We calculated the Poisson's ratio, bulk modulus and band gap of 7 crystals that contain silver with PBEsol+D3, using SIESTA, and collect the results here. Unlike the other columns, the mean atomic mass is taken from the formula rather than calculated.

```
crystal	structure	Poisson's ratio	bulk modulus (GPa)	band gap (eV)	mean atomic mass (u)
AgBiPCl	R3m	0.38	64.5	0.46	95.82
NaAgBr2	R-3m	0.34	35.3	2.30	72.67
CsKAgSbCl6	F-43m	0.34	42.3	1.07	61.43
Al2AgAuS4	I-4	0.42	86.0	1.55	60.88
AlAgS2	I-42d	0.39	79.6	2.07	49.74
AlAgO2	R-3m	0.38	171.9	1.49	41.71
Ag2SiF6	Fm-3m	0.36	57.4	2.23	39.76
```

In this table, AlAgO2 has the highest bulk modulus, at 171.9 GPa, and NaAgBr2 the lowest, at 35.3 GPa. There is a tendency for the bulk modulus and the Poisson's ratio to rise together, so a higher bulk modulus usually comes with a higher Poisson's ratio. Compare AlAgO2 and AlAgS2. The bulk modulus is higher for AlAgO2 (171.9 GPa against 79.6 GPa), but the Poisson's ratio of AlAgO2 is lower (0.38 against 0.39), contrary to the trend. If we split the table, the 3 crystals that contain aluminium come to a mean bulk modulus of 112.5 GPa, compared with 49.9 GPa for the remaining ones.